## Maximum zone-centre phonon frequency without LO shift, bulk modulus and longitudinal speed of sound for a set of crystals that contain magnesium

Calculations with CHGNet 0.3.0 in the chgnet package provide the maximum zone-centre phonon frequency without LO shift, bulk modulus and longitudinal speed of sound of the 8 crystals that contain magnesium shown in the table below.

```
crystal       structure  max. phonon at Γ, no LO shift (cm⁻¹)  bulk modulus (GPa)  longitudinal speed of sound (km/s)
Mg2Sn      antifluorite                                 166.6                  38                               3.536
MgCo2O3            P3m1                                 400.3                  97                               5.413
MgCoF4             Cmmm                                 411.0                  68                               5.299
MgCdCo4O6            Cm                                 413.1                  88                               4.803
MgCoO2             P3m1                                 440.9                  92                               5.772
MgCd2CuO4           R3m                                 499.6                  93                               4.681
MgZn4CdO6          P3m1                                 536.5                 106                               5.281
MgTi2NiO6            R3                                 623.3                 144                               7.106
```

MgTi2NiO6 stands at the upper end of the range, with a maximum zone-centre phonon frequency without LO shift of 623.3 cm⁻¹, and Mg2Sn at the lower end, with 166.6 cm⁻¹. The bulk modulus and the maximum zone-centre phonon frequency without LO shift rise together in most cases, though not in every pair of crystals. One departure concerns MgCo2O3 and MgCdCo4O6. With a bulk modulus of 97 GPa, MgCo2O3 exceeds MgCdCo4O6 (88 GPa), while its maximum zone-centre phonon frequency without LO shift, at 400.3 cm⁻¹, is lower than that of MgCdCo4O6, at 413.1 cm⁻¹.